# Point defects in crystals that contain oxygen compared by defect formation energy, outward shift of the neighbours and maximum shift of a host atom

This table holds 9 point defects in crystals that contain oxygen. Each row gives the defect formation energy, outward shift of the neighbours and maximum shift of a host atom, calculated with PET-OMat-S in UPET.

```
crystal     crystal structure                                                                 defect  defect formation energy (eV)  mean outward shift of neighbours (Å)  max. shift of a host atom (Å)
Ba2SrTi3O9               Amm2                             Ti vacancy (site 2 of 2), cell of 29 atoms                          13.9                                  0.20                            0.4
BaTiO3                   Pmm2  Ti vacancy, +1.5% biaxial strain in the (100) plane, cell of 29 atoms                          13.7                                  0.21                            0.4
YTaO4                    P2/c                                            Y vacancy, cell of 23 atoms                          14.1                                  0.16                            0.3
RbHf2AlS5O               Amm2                             S vacancy (next to 1 Al), cell of 29 atoms                           3.1                                 -0.16                            0.3
ScIn2Cu3O6               C2/m                                           In vacancy, cell of 35 atoms                           4.8                                  0.25                            0.3
ZrSeO                  P4/nmm                                           Se vacancy, cell of 23 atoms                           2.6                                 -0.04                            0.1
MgGaInO4                  R3m                                    In-on-Ga antisite, cell of 28 atoms                           1.3                                  0.13                            0.1
ZrHfTi2O8                  P2                      Hf-on-Ti antisite (site 1 of 2), cell of 36 atoms                          -1.5                                  0.08                            0.1
Ba2HfTiO6               Fm-3m                                    Hf-on-Ti antisite, cell of 40 atoms                          -1.4                                  0.05                            0.1
```

At the top of the defect formation energy scale stands the Y vacancy in YTaO4, with 14.1 eV. At the bottom stands the Hf-on-Ti antisite in ZrHfTi2O8, with -1.5 eV. The maximum shift of a host atom and the defect formation energy tend to rise together. A larger maximum shift of a host atom usually goes with a higher defect formation energy. An exception is the Ti vacancy in BaTiO3 against the Y vacancy in YTaO4: the Ti vacancy in BaTiO3 has the larger maximum shift of a host atom of the two (0.4 Å against 0.3 Å), yet its defect formation energy of 13.7 eV is lower than that of the Y vacancy in YTaO4 (14.1 eV). Here the defects are neutral. We give their energies for atoms exchanged with the pure elements.